## Overview of transverse speed of sound and shear modulus in crystals of four elements

The table below lists the transverse speed of sound and shear modulus of 10 crystals of four elements, all calculated with MACE-MPA-0 in MACE 0.3.16.

| crystal | structure | transverse speed of sound (km/s) | shear modulus (GPa) |
|---|---|---|---|
| ScAlIn4N6 | Cm | 3.1 | 53.57 |
| Si4Ge4PbC | Imm2 | 2.4 | 27.30 |
| TiSiN2O | Cc | 3.4 | 32.39 |
| AlGa7C2O8 | P1 | 3.1 | 41.72 |
| Hf6NbVN8 | P2/m | 3.1 | 118.72 |
| MgZnCdO3 | P1 | 2.5 | 30.40 |
| YCdBrO2 | P2_1/m | 1.8 | 16.14 |
| ZrHfNb2O8 | P2 | 3.1 | 60.91 |
| Mg2Zn3CdO6 | P31m | 2.7 | 34.58 |
| Mg2Cd3HgTe6 | Cm | 1.5 | 12.40 |

Crystals with a higher shear modulus mostly show a higher transverse speed of sound as well, with some exceptions. This does not hold for ScAlIn4N6 and TiSiN2O. The shear modulus of ScAlIn4N6 is higher (53.57 GPa against 32.39 GPa), but its transverse speed of sound of 3.1 km/s is lower than the 3.4 km/s of TiSiN2O. The transverse speed of sound ranges from 1.5 km/s for Mg2Cd3HgTe6 up to 3.4 km/s for TiSiN2O.

These results say nothing about whether every crystal here can actually be made. Some are known only from calculations.